Band gaps for a set of crystals that contain zinc

Using GPAW at the GLLB-SC level, we obtained the band gaps of 18 crystals that contain zinc, as listed below. All calculations were performed on structures relaxed beforehand with r2SCAN. The column of mean atomic masses follows from the composition alone and required no calculation.

| crystal | structure | mean atomic mass (u) | band gap (eV) |
|---|---|---|---|
| Zn2TeS | Cm | 72.6 | 1.712 |
| ZnCN2 | R-3m | 26.4 | 3.566 |
| BaZnF4 | Cmc2_1 | 46.5 | 8.362 |
| Mg2Zn2Te3Se | Fmm2 | 80.1 | 2.635 |
| ZnCdSeS | Pmm2 | 72.2 | 1.970 |
| LiZnAs | half-Heusler | 49.1 | 1.208 |
| Zn3PbTe2Se2 | Pm | 102.1 | 1.094 |
| ZnCd3Te4 | Amm2 | 114.1 | 1.294 |
| CaZn3O4 | Amm2 | 37.5 | 3.146 |
| BaZnAsF | P4/nmm | 74.2 | 0.509 |
| Zn2CdO3 | Cmc2_1 | 48.5 | 1.609 |
| ZnCd3Se4 | Amm2 | 89.8 | 1.412 |
| ZnCdSe2 | P-4m2 | 83.9 | 1.642 |
| MgZnO2 | P-6m2 | 30.4 | 3.059 |
| MgZnSiGeN4 | P1 | 30.8 | 4.815 |
| ZnSiSbAs | I2_12_12_1 | 72.5 | 0.770 |
| Zn2Cd2TeSe2S | Pmm2 | 84.1 | 1.350 |
| CaZnF4 | I4_1/a | 30.2 | 9.368 |

CaZnF4 shows the largest band gap in the set, 9.368 eV, and BaZnAsF the smallest, 0.509 eV. Across the table, mean atomic mass and band gap broadly move in opposite directions. One departure from this trend involves Mg2Zn2Te3Se and LiZnAs: although the mean atomic mass of Mg2Zn2Te3Se is higher (80.1 u versus 49.1 u), its band gap, 2.635 eV, is larger than that of LiZnAs, 1.208 eV. A further exception is ZnCd3Se4 compared with ZnSiSbAs: its mean atomic mass is higher (89.8 u against 72.5 u), yet its band gap is larger (1.412 eV against 0.770 eV).